Here are the calculated density of states near the Fermi level and mean nearest-neighbour distance for 13 crystals that contain aluminium, obtained with PBEsol in the unnamed plane-wave code. For completeness: the mean atomic mass is derived from the formula alone.

| crystal | structure | DOS within 0.2 eV of the Fermi level (states/eV per atom) | mean atomic mass (u) | mean nearest-neighbour distance (Å) |
|---|---|---|---|---|
| AlIn | P4/mmm | 0.419 | 70.90 | 3.071 |
| NbAl2Ni | I-4m2 | 0.850 | 51.39 | 2.668 |
| Al5Co2Ru3 | Cmmm | 0.653 | 55.60 | 2.489 |
| AlCu3 | P6_3/mmc | 0.304 | 54.41 | 2.556 |
| Al4Co | Ccce | 0.665 | 33.37 | 2.384 |
| Al5Ir | Pmmm | 0.374 | 54.52 | 2.661 |
| AlNi3 | P6_3/mmc | 0.979 | 50.77 | 2.472 |
| Ti2AlC | R-3m | 0.367 | 33.68 | 2.288 |
| NbCrAlC | P6_3mc | 0.539 | 45.97 | 2.186 |
| TiAlCu2 | P4/mmm | 0.629 | 50.49 | 2.564 |
| Al5Ni2Cu3 | Cm | 0.288 | 44.29 | 2.425 |
| AlGaFe3 | R-3m | 0.720 | 52.85 | 2.474 |
| Al3Cu2 | C2/m | 0.310 | 41.61 | 2.555 |

Across these crystals, the density of states near the Fermi level says little about the mean atomic mass. AlNi3 has the highest density of states near the Fermi level in the table (0.979 states/eV per atom). The lowest density of states near the Fermi level belongs to Al5Ni2Cu3 (0.288 states/eV per atom). Al5Ir and Ti2AlC have nearly the same density of states near the Fermi level (0.374 states/eV per atom and 0.367 states/eV per atom) but clearly different mean atomic masses (54.52 u and 33.68 u).